Using SevenNet with SevenNet-0, the longitudinal speed of sound, Debye temperature and volume per atom were computed for 11 crystals that contain hafnium. The table below summarises the results.

```
crystal            longitudinal speed of sound (km/s)  elastic Debye temperature (K)  volume per atom (Å³)
Hf2SiGeO8 (P2/m)                                 7.09                          585.6                 10.74
Hf4C3N (Pm-3m)                                   5.91                          478.9                 12.34
Zr3HfO8 (P2)                                     6.13                          449.3                 12.82
Hf4C3O (R-3m)                                    5.36                          416.6                 12.35
BaHf2SnO6 (Pmm2)                                 5.25                          390.5                 14.76
Hf2TaVO8 (Cmm2)                                  5.58                          353.7                 12.19
HfCoNiSi2 (I-4m2)                                5.18                          318.7                 13.52
HfWN (P3m1)                                      4.82                          312.9                 13.66
HfTiPb2O6 (P4mm)                                 4.22                          306.0                 13.88
HfZnO3 (R-3)                                     4.94                          296.0                 11.86
Zr2HfNbO8 (C222)                                 5.79                          288.5                 14.44
```

The Debye temperature ranged from 288.5 K for Zr2HfNbO8 to 585.6 K for Hf2SiGeO8. The table showed a tendency for the Debye temperature to be higher in crystals where the longitudinal speed of sound was higher. This tendency did not hold for Zr2HfNbO8 and HfCoNiSi2. Although Zr2HfNbO8 had the higher longitudinal speed of sound (5.79 km/s against 5.18 km/s), its Debye temperature of 288.5 K was lower than the 318.7 K of HfCoNiSi2. These calculations did not show whether all of the crystals could actually be made, and some of them existed only on paper.